The table below lists the change in volume per atom, maximum gap near the Fermi level, distance to the site's neighbours and maximum atomic spin moment of 7 point defects in crystals that contain sulfur. All values were calculated with r2SCAN+rVV10 in VASP 6.6.1.

\begin{tabular}{lrrrrrr}
\hline
crystal & crystal structure & defect & change in volume (\%) & max. gap near the Fermi level (eV) & mean distance to neighbours (Å) & max. spin moment of an atom (μB) \\
\hline
Ge4Se3S & Pm & B-doped, cell of 32 atoms & -0.684 & 0.5 & 2.0212 & 0.33 \\
SnS2 & CdI2 type & Ru-doped, cell of 27 atoms & -2.061 & 1.0 & 2.4007 & 1.25 \\
HfS2 & CdI2 type & Au-doped, cell of 27 atoms & -0.299 & 0.4 & 2.5325 & 0.21 \\
ZrS2 & CdI2 type & Ag-doped, cell of 27 atoms & -1.262 & 0.8 & 2.5629 & 0.16 \\
Al4TeSe2S & P3m1 & Bi-doped, cell of 32 atoms & 2.482 & 0.7 & 2.6756 & 0.29 \\
PtS2 & CdI2 type & Bi-doped, cell of 27 atoms & 5.357 & 0.4 & 2.6756 & 0.09 \\
SnPS3 & Pc & 25\% Al & 2.422 & 1.0 & 2.9529 & 0.27 \\
\hline
\end{tabular}

Looking down the table, you will see that a larger distance to the site's neighbours mostly comes with a larger change in volume per atom, although not in every case. The trend does not hold for Bi-doped PtS2 compared with SnPS3 with 25% Al. Although Bi-doped PtS2 has the larger change in volume per atom, 5.357 % against 2.422 %, its distance to the site's neighbours of 2.6756 Å is smaller than the 2.9529 Å of SnPS3 with 25% Al. At 5.357 %, Bi-doped PtS2 tops the table in change in volume per atom, while Ru-doped SnS2 sits at the bottom with -2.061 %.